Point defects in crystals that contain arsenic: maximum atomic spin moment and density of states near the Fermi level

We calculated the maximum atomic spin moment and density of states near the Fermi level of 8 point defects in crystals that contain arsenic with r2SCAN, using the unnamed plane-wave code. The table collects the results. All structures were first relaxed with PBEsol. The calculations here then started from them.

```
crystal      crystal structure                                                                defect  max. spin moment of an atom (μB)  DOS within 0.4 eV of the Fermi level (states/eV per atom)
In5As3N2                   R3m                                            Fe-doped, cell of 30 atoms                              3.48                                                      0.180
LiMnAs                  P4/nmm                                          Mn vacancy, cell of 23 atoms                              3.81                                                      0.201
Ba2Mn3As2O2              I-4m2                                            Te-doped, cell of 36 atoms                              3.71                                                      0.276
EuCd2As2                 P-3m1                                            Ba-doped, cell of 30 atoms                              6.85                                                      0.279
TiAs                 NiAs type  Cr-doped, −0.8% biaxial strain in the (0001) plane, cell of 36 atoms                              2.82                                                      0.699
BaFe2As2                I4/mmm                                            Ga-doped, cell of 25 atoms                              2.38                                                      0.705
SrFe2As2                I4/mmm                                          As vacancy, cell of 24 atoms                              2.57                                                      0.741
CeAs                 rock salt                                          Ce vacancy, cell of 31 atoms                              0.76                                                      0.904
```

Crystals with a larger maximum atomic spin moment mostly have a lower density of states near the Fermi level. Compare Ba-doped EuCd2As2 and Fe-doped In5As3N2. The maximum atomic spin moment of Ba-doped EuCd2As2 is larger, 6.85 μB against 3.48 μB, but its density of states near the Fermi level is higher: 0.279 states/eV per atom against 0.180 states/eV per atom. The density of states near the Fermi level ranges from 0.180 states/eV per atom for Fe-doped In5As3N2 up to 0.904 states/eV per atom for the Ce vacancy in CeAs.